# Density and Fermi velocity of crystals of three elements

Calculations with r2SCAN, run in the unnamed code, supply the density and Fermi velocity of the 14 crystals of three elements in the table. Unlike the other columns, the mean atomic mass needs no calculation, since the formula fixes it.

| crystal | density (g/cm³) | mean atomic mass (u) | mean Fermi velocity (×10⁵ m/s) |
|---|---|---|---|
| EuAlGe (P-6m2) | 5.93 | 84 | 2.479 |
| NbVSi (P3m1) | 5.95 | 57 | 4.819 |
| NaMoO2 (R-3m) | 6.10 | 38 | 6.434 |
| Ti2CoCu (P4/mmm) | 6.70 | 55 | 2.617 |
| MgNi2Sn (Heusler) | 7.58 | 65 | 6.695 |
| ZrMoN2 (P4/mmm) | 8.07 | 54 | 4.877 |
| AlRu2Mo (Heusler) | 9.61 | 81 | 2.556 |
| TiWN (R3m) | 11.27 | 82 | 4.086 |
| IrRuSi2 (P4/mmm) | 11.33 | 87 | 3.805 |
| PdPtSi (I-4m2) | 11.89 | 110 | 7.310 |
| FeRu2Pb (Heusler) | 12.46 | 116 | 4.372 |
| TaWAs2 (Pmm2) | 12.77 | 129 | 4.353 |
| TaRhW2 (P4/mmm) | 16.91 | 163 | 4.207 |
| Pt2WMo (Pmm2) | 18.31 | 167 | 4.121 |

The Fermi velocity ranges from 2.479 ×10⁵ m/s for EuAlGe to 7.310 ×10⁵ m/s for PdPtSi. We find no clear connection between the Fermi velocity and the mean atomic mass among these crystals. With almost equal Fermi velocity (4.086 ×10⁵ m/s for TiWN, 4.121 ×10⁵ m/s for Pt2WMo), the two crystals still reach quite different values of mean atomic mass, 82 u and 167 u.